**Computed mean nearest-neighbour distance and Poisson's ratio for a set of crystals that contain phosphorus**

Using UPET 0.3.1 at the PET-MAD-S 1.6 level, the mean nearest-neighbour distance and Poisson's ratio were computed for 10 crystals that contain phosphorus, and the table below reports them. While the other values are calculated, the mean atomic mass is simply obtained from the chemical formula.

| crystal | mean nearest-neighbour distance (Å) | mean atomic mass (u) | Poisson's ratio |
|---|---|---|---|
| BaIn2P2 (P6_3/mmc) | 2.77 | 85.8 | 0.25 |
| NaScAg2P2 (P-62m) | 2.66 | 57.6 | 0.28 |
| In6SbAs3P2 (P3m1) | 2.62 | 91.4 | 0.30 |
| AlInSbP (Cm) | 2.51 | 73.6 | 0.28 |
| Al3InSb2P2 (Pmm2) | 2.50 | 62.7 | 0.28 |
| Al3GaIn2P6 (P31m) | 2.39 | 47.2 | 0.27 |
| Al4AsP3 (Pmm2) | 2.38 | 34.5 | 0.25 |
| In6PN5 (P3m1) | 2.19 | 65.8 | 0.34 |
| AlGaPN (P3m1) | 2.06 | 35.4 | 0.27 |
| Al2PN (R3m) | 2.02 | 24.7 | 0.27 |

As a broad tendency, the crystals with a larger mean nearest-neighbour distance are also the ones with a higher mean atomic mass, though not in every case. Not every pair fits the tendency. The mean nearest-neighbour distance of NaScAg2P2 (2.66 Å) is larger than that of AlInSbP (2.51 Å), but the mean atomic mass of NaScAg2P2, 57.6 u, is lower than the 73.6 u found for AlInSbP. The tendency is broken by Al3GaIn2P6 and In6PN5 as well, since Al3GaIn2P6 has the larger mean nearest-neighbour distance (2.39 Å against 2.19 Å) while its mean atomic mass, 47.2 u, is lower than the 65.8 u of In6PN5. Of the crystals in the table, BaIn2P2 has the largest mean nearest-neighbour distance, at 2.77 Å, and Al2PN the smallest mean nearest-neighbour distance, at 2.02 Å.

These calculations leave open whether all the crystals can be made, since some of them have so far existed only on paper.